Density and effective electron mass of crystals that contain magnesium

The density and effective electron mass listed here for 13 crystals that contain magnesium are calculated values. We obtained them with PBE in the unnamed plane-wave code. Unlike the other columns, the mean atomic mass does not come from the calculations but from the formula of each crystal.

```
crystal             density (g/cm³)  mean atomic mass (u)  electron mass (mₑ)
Mg2Pb2TeSe3 (P3m1)             4.91                   103                0.67
MgCd5S6 (Cm)                   4.22                    65                0.15
Ba4MgZr5O15 (Cmmm)             5.69                    51                0.83
MgSnO2 (Imma)                  4.02                    44                0.30
MgGeP2 (Pna2_1)                2.91                    40                0.45
Mg4Cd3O7 (C2/m)                5.65                    39                0.22
Mg2Al3InS8 (R-3m)              2.95                    36                0.35
MgZnSi2P4 (P2_1)               2.75                    34                0.30
Mg3Zn3N4 (P2/m)                4.35                    33                0.18
Mg4CdO5 (R-3m)                 4.62                    29                0.39
Mg3AlGaO6 (R3m)                3.59                    24                0.33
Mg6Al3GaO12 (Cm)               3.36                    22                0.33
MgO (rock salt)                3.48                    20                0.34
```

The largest effective electron mass here is that of Ba4MgZr5O15, 0.83 mₑ, and the smallest is that of MgCd5S6, 0.15 mₑ. In this table the mean atomic mass and the effective electron mass show no clear relation.

Keep in mind that PBE usually overestimates volumes slightly. The densities are therefore a little too low.